For 18 crystals of three elements, the table gives the densities of states near the Fermi level as calculated in SIESTA at the vdW-DF level. The geometries used here come from earlier relaxations with PBEsol. No calculation is needed for the mean atomic mass, since the formula determines it.

```
crystal,mean atomic mass (u),DOS within 0.2 eV of the Fermi level (states/eV per atom)
ZnCdPt2 (P4/mmm),141.99,0.218
Fe2PdPt (Pmmm),103.30,0.632
WMoC (P3m1),97.27,0.466
WSiGe (I4mm),94.85,0.155
NiPdGe2 (P2_1/m),77.59,0.315
Ta3V3N4 (P4mm),75.17,0.455
FeNi3Pd2 (P4mm),74.13,1.330
Nb3PtSi4 (Pm),73.27,0.489
Ti2ZnAg (P4/mmm),67.25,1.101
Ti2ZnPd (P4/mmm),66.88,1.059
CoNiGe (P3m1),63.42,0.777
TaSiC2 (R3m),58.26,0.389
Fe2CoNi2 (R3m),57.60,1.101
NbSO (Pmn2_1),46.99,0.487
Ga3RuC4 (Immm),44.79,0.175
CoNiB2 (P2_1/m),34.81,0.497
TiNbO4 (Cmmm),34.13,0.576
ZnAl3C3 (R3m),26.05,0.477
```

The density of states near the Fermi level is highest for FeNi3Pd2, at 1.330 states/eV per atom, and lowest for WSiGe, at 0.155 states/eV per atom. In this table the mean atomic mass and the density of states near the Fermi level show no clear relation. For the 3 entries that contain iron, the mean density of states near the Fermi level comes to 1.021 states/eV per atom. The other entries average 0.509 states/eV per atom.